## Computed Young's modulus and lattice parameter c: crystals with the wurtzite structure

Below are Young's modulus and lattice parameter c of 8 crystals with the wurtzite structure. All values were calculated with r2SCAN+rVV10 in VASP.

```
crystal,Young's modulus (GPa),c (Å)
CdTe,35.78,7.563
InP,87.30,6.823
HgTe,34.35,7.590
InN,147.60,5.714
InSb,56.40,7.580
HgSe,33.84,7.131
BP,394.04,5.285
InAs,72.90,7.060
```

A smaller lattice parameter c is mostly found in crystals whose Young's modulus is higher. Compare InSb and HgSe: the Young's modulus is higher for InSb (56.40 GPa, against 33.84 GPa), but the lattice parameter c is larger (7.580 Å, against 7.131 Å). Down one group the Young's modulus falls steadily, as the series InN 147.60 GPa, InP 87.30 GPa, InAs 72.90 GPa, InSb 56.40 GPa shows.